For each of the 10 crystals of two elements below, the net spin moment per atom and degree of spin polarisation near the Fermi level were calculated with optB86b-vdW, using VASP. All structures used here had previously been relaxed with PBE.

```
crystal,structure,net moment per atom (μB),degree of spin polarisation (%)
NiCu,R-3m,0.06,18.0
AlFe,CsCl type,0.35,73.7
FeB,Pnma,0.57,74.1
MnZn3,Cu3Au type,0.63,26.2
CoCu,WC type,0.77,67.3
V2Te3,R-3,0.81,85.4
Mn2P,P-62m,1.16,47.6
Mn2As,P-62m,1.67,63.6
Mn2Sb,P-62m,1.78,72.2
FeCo3,Pmm2,1.79,65.8
```

The degree of spin polarisation near the Fermi level and the net spin moment per atom do not appear to be related in any consistent way here. The net spin moment per atom is largest for FeCo3, at 1.79 μB, and smallest for NiCu, at 0.06 μB.